We list below the change in volume per atom and maximum atomic spin moment of 11 point defects in crystals that contain aluminium. None of these numbers is measured: all come from PBE calculations run in VASP 6.6.1.

| crystal | crystal structure | defect | change in volume (%) | max. spin moment of an atom (μB) |
|---|---|---|---|---|
| Al2InN3 | Cm | Co-doped, cell of 36 atoms | 0.377 | 2.7 |
| VMnAlC | P-6m2 | 25% Sn | 4.179 | 1.5 |
| Al2CoCu | P4/mmm | 12.5% Ru | 1.033 | 0.6 |
| AlGaO3 | C2/m | 8.33% N | 1.499 | 0.5 |
| ScAlN2 | Cm | 8.33% Sr | 2.048 | 0.4 |
| Al2CoRh | P4/mmm | 12.5% Zn | 1.440 | 0.4 |
| Al2Ga2SnO8 | C2/m | 6.25% P | 7.656 | 0.4 |
| LuAl2BiO6 | R3 | Ge-doped, cell of 40 atoms | -0.821 | 0.3 |
| AlCo | CsCl type | Pd-doped, cell of 32 atoms | 1.747 | 0.2 |
| Li2AlGaO4 | C222_1 | Sn-doped, cell of 32 atoms | 3.402 | 0.2 |
| GaAlN2 | R-3m | 7.14% C | 1.116 | 0.1 |

The change in volume per atom is largest for Al2Ga2SnO8 with 6.25% P, at 7.656 %, and smallest for Ge-doped LuAl2BiO6, at -0.821 %. For these crystals, the maximum atomic spin moment does not rise or fall in any regular way with the change in volume per atom. The mean change in volume per atom is 3.418 % for the 4 crystals that contain gallium and 1.429 % for all the others.